# Comparing band gap and mean nearest-neighbour distance across crystals that contain indium

For this part of the report we calculated the band gap and mean nearest-neighbour distance of 10 crystals that contain indium using r2SCAN in VASP, and the results are collected in the table.

\begin{tabular}{lrrr}
\hline
crystal & structure & band gap (eV) & mean nearest-neighbour distance (Å) \\
\hline
InAgSe2 & I4/mcm & 0.212 & 2.7641 \\
InB3N4 & P-43m & 3.865 & 1.7110 \\
In2Ge & antifluorite & 0.000 & 2.9572 \\
AlIn5SbAs5 & Pm & 0.250 & 2.5969 \\
ScIn3N4 & P-43m & 1.429 & 2.1294 \\
GaIn6As2P5 & I4mm & 0.000 & 2.6395 \\
Al2GaIn2Sb5 & Cm & 0.738 & 2.7011 \\
AlIn3N4 & Pm-3m & 1.056 & 2.2739 \\
In3Sb2As & Imm2 & 0.000 & 2.7149 \\
ScInO3 & P3m1 & 2.736 & 2.1204 \\
\hline
\end{tabular}

We split the table into the 3 crystals that contain nitrogen and the others. The mean band gap is 2.117 eV for the first group and 0.562 eV for the second. Crystals with a larger mean nearest-neighbour distance mostly have a smaller band gap. InAgSe2 and GaIn6As2P5 depart from this pattern. The mean nearest-neighbour distance is larger for InAgSe2 (2.7641 Å) than for GaIn6As2P5 (2.6395 Å), yet the band gap of InAgSe2, at 0.212 eV, is larger than the 0.000 eV found for GaIn6As2P5.